Using SevenNet with SevenNet-l3i5+D3(BJ), I obtained elastic constant C11, bulk modulus and mean nearest-neighbour distance for 17 crystals of space group R3m. These are listed in the table.

```
crystal	C11 (GPa)	bulk modulus (GPa)	mean nearest-neighbour distance (Å)
KYI2F2	50.2	30.08	2.63
InBiPCl	52.3	37.37	2.88
AlSbTeSe2	57.5	36.13	2.72
CdHgTeSe	59.6	41.12	2.70
BiSbTe3	62.6	37.23	3.06
BiSbTe2Se	64.9	35.15	3.02
BiSbS3	82.8	42.23	2.73
BiSb3S6	86.5	46.17	2.71
LiCd5O3F5	101.5	69.53	2.15
Li2AlGaGe2	114.4	70.30	2.57
Al5AsP4	156.5	91.63	2.36
ZnInTlO4	185.3	128.61	2.10
ZnSnO3	217.9	151.67	2.05
Zn3AlGaO6	231.9	165.14	1.95
ScInO3	239.9	150.90	2.09
ZrSi4C5	334.4	187.19	1.91
ZnSiN2	337.8	196.62	1.78
```

In most cases I see a higher bulk modulus go along with a higher elastic constant C11. An exception is BiSbTe2Se: its elastic constant C11 (64.9 GPa) is higher than that of InBiPCl (52.3 GPa), yet its bulk modulus (35.15 GPa) is lower than that of InBiPCl (37.37 GPa).